## Computed change in volume per atom and distance to the site's neighbours: aluminium-doped crystals that contain antimony

MACE-MPA-0 calculations in MACE give the change in volume per atom and distance to the site's neighbours shown below for 10 aluminium-doped crystals that contain antimony.

| crystal | crystal structure | defect | change in volume (%) | mean distance to neighbours (Å) |
|---|---|---|---|---|
| In4SbAsP2 | R3m | Al-doped, cell of 32 atoms | -1.616 | 2.54 |
| InFe2Co4Sb | R-3m | Al-doped, cell of 32 atoms | -1.579 | 2.67 |
| Ag6SnSb | Pmm2 | Al-doped, cell of 32 atoms | -1.439 | 2.94 |
| GaInSbAs | P3m1 | Al-doped, cell of 32 atoms | -1.355 | 2.60 |
| InSb | zinc blende | Al-doped, cell of 32 atoms | -1.277 | 2.70 |
| ZnSb2O4 | P4_2/mbc | Al-doped, cell of 28 atoms | -1.243 | 1.96 |
| ZnSnSb2 | I-42d | Al-doped, cell of 32 atoms | -0.961 | 2.71 |
| Pt2Bi3Sb | R-3 | Al-doped, cell of 24 atoms | -0.930 | 2.73 |
| Ga2SbAs | P-4m2 | Al-doped, cell of 32 atoms | -0.103 | 2.58 |
| GaSb | zinc blende | Al-doped, cell of 54 atoms | -0.014 | 2.68 |

Here the distance to the site's neighbours and the change in volume per atom are not clearly related. The largest distance to the site's neighbours belongs to Al-doped Ag6SnSb (2.94 Å), the smallest to Al-doped ZnSb2O4 (1.96 Å).